### Mean nearest-neighbour distance, net spin moment per atom and degree of spin polarisation near the Fermi level for a set of crystals of space group Fm-3m

We report here the mean nearest-neighbour distance, net spin moment per atom and degree of spin polarisation near the Fermi level of 9 crystals of space group Fm-3m. Each value comes from a PBEsol calculation run in VASP 6.6.1.

| crystal | mean nearest-neighbour distance (Å) | net moment per atom (μB) | degree of spin polarisation (%) |
|---|---|---|---|
| Fe3Pb | 2.613 | 1.66 | 42.8 |
| Ni7Au | 2.518 | 0.49 | 80.5 |
| Fe3Rh | 2.508 | 2.26 | 3.8 |
| Cs2InCoF6 | 2.280 | 0.22 | 92.7 |
| Cs2MnAgF6 | 2.227 | 0.40 | 100.0 |
| K2LiMnF6 | 2.122 | 0.40 | 100.0 |
| CoWPb2O6 | 2.113 | 0.30 | 99.4 |
| Sr2ZrFeO6 | 2.067 | 0.20 | 100.0 |
| Ce2AlFeO6 | 2.008 | 0.10 | 99.7 |

At the upper end of the mean nearest-neighbour distance column stands Fe3Pb with 2.613 Å. At the lower end stands Ce2AlFeO6 with 2.008 Å. The mean nearest-neighbour distance and the net spin moment per atom tend to rise together: a larger mean nearest-neighbour distance usually comes with a larger net spin moment per atom. An exception is found in Cs2InCoF6 and K2LiMnF6. The mean nearest-neighbour distance is 2.280 Å for Cs2InCoF6 and 2.122 Å for K2LiMnF6, so Cs2InCoF6 has the larger mean nearest-neighbour distance, while its net spin moment per atom, 0.22 μB, is smaller than that of K2LiMnF6, 0.40 μB. Ni7Au and Fe3Rh have nearly the same mean nearest-neighbour distance (2.518 Å and 2.508 Å), but their net spin moment per atom differs clearly: 0.49 μB against 2.26 μB.